**Table of elastic constant C11, birefringence, linear thermal expansion coefficient at 300 K and shear modulus: crystals that contain iodine**

This table holds the elastic constant C11, birefringence, linear thermal expansion coefficient at 300 K and shear modulus of 6 crystals that contain iodine, calculated with PBEsol in Quantum ESPRESSO 7.5.

```
crystal          C11 (GPa)  birefringence, extraordinary less ordinary index  linear thermal expansion at 300 K (×10⁻⁶/K)  shear modulus (GPa)
LiIO3 (P6_3)            95                                            -0.132                                        29.06                27.13
SrIF (P4/nmm)           65                                            -0.100                                        22.23                13.80
BaIF (P4/nmm)           61                                            -0.049                                        25.08                17.00
RbI (CsCl type)         30                                             0.000                                        53.86                 7.83
CsI (CsCl type)         25                                             0.000                                        50.44                 7.90
TlI (rock salt)         48                                             0.000                                        35.43                 7.44
```

As a rule in this table, a higher elastic constant C11 goes together with a lower birefringence.